# Calculated density of states near the Fermi level and work function for sheets that contain niobium

This table covers 6 sheets that contain niobium and gives density of states near the Fermi level and work function for each. The values come from r2SCAN+rVV10 calculations run in VASP. All crystal structures had been relaxed with r2SCAN+D3(BJ) before these calculations.

<table>
<tr><th>crystal</th><th>form</th><th>DOS within 0.2 eV of the Fermi level (states/eV per atom)</th><th>work function (eV)</th></tr>
<tr><td>NbS2</td><td>3 layers</td><td>0.907</td><td>6.282</td></tr>
<tr><td>NbMoS4</td><td>single layer</td><td>0.452</td><td>6.188</td></tr>
<tr><td>NbWS4</td><td>single layer</td><td>0.406</td><td>6.082</td></tr>
<tr><td>TaNbPdS6</td><td>2 layers</td><td>0.125</td><td>5.712</td></tr>
<tr><td>NbMoSe4</td><td>single layer</td><td>0.545</td><td>5.677</td></tr>
<tr><td>NbWTe4</td><td>single layer</td><td>0.615</td><td>5.125</td></tr>
</table>

No clear link between density of states near the Fermi level and work function appears here. NbS2 has the largest work function in the table, 6.282 eV. NbWTe4 has the smallest work function, 5.125 eV.